Calculated work function and density of states near the Fermi level of films that contain niobium

Each row is one of 21 films that contain niobium, and the columns give its work function and density of states near the Fermi level as calculated with PBEsol using VASP.

```
crystal	crystal structure	film	work function (eV)	DOS within 0.2 eV of the Fermi level (states/eV per atom)
TiNbSi2(100)	–	7 Å, Nb at the surface	3.90	0.656
Nb2C(100)	Pnma	5.4 Å	3.45	0.972
NbIr(101)	–	9 Å, Nb at the surface	4.70	0.879
NbC(110)	rock salt	6.3 Å	4.05	0.409
NbMo5(010)	Cmmm	6.7 Å	4.81	0.950
Ta3NbC2(10-10)	–	11 Å, Nb at the surface	3.30	0.593
HfNb2N3(11-20)	–	9 Å, Hf at the surface	4.15	0.534
NbRuO4(100)	Cmmm	6.5 Å	5.07	0.820
Nb3Mo2N5(11-20)	–	7 Å, Mo at the surface	4.61	0.583
TaNb2CN2(001)	Immm	18.7 Å	3.48	0.430
Ta2NbGe6(001)	C222	6.8 Å	4.39	0.935
Nb2WCN2(010)	Amm2	8.8 Å	4.26	0.476
TaNbC(11-20)	P3m1	9.3 Å	3.56	0.590
ZrNb3C2(100)	–	11 Å, Zr at the surface	3.30	0.823
TaNb2WO8(010)	Cmm2	7.0 Å	4.95	0.510
TaNb2N3(010)	Cm	7.3 Å	4.22	0.558
TiNbSi4(001)	–	8 Å, Nb at the surface	4.07	0.765
Nb6AsP5(010)	Imm2	15.0 Å	4.68	0.451
TaNbC2(010)	R-3m	6.3 Å	4.19	0.415
Ta5Nb3Pd(100)	–	10 Å, Nb at the surface	3.77	1.141
Nb3VN4(11-20)	P-6m2	7.3 Å	3.99	0.576
```

Start with the extremes: the density of states near the Fermi level is highest for Ta5Nb3Pd(100), at 1.141 states/eV per atom, and lowest for NbC(110), at 0.409 states/eV per atom. Knowing the density of states near the Fermi level of a crystal here tells you little about its work function. Take the 6 crystals that contain nitrogen. Their mean density of states near the Fermi level is 0.526 states/eV per atom, against 0.727 states/eV per atom for the others.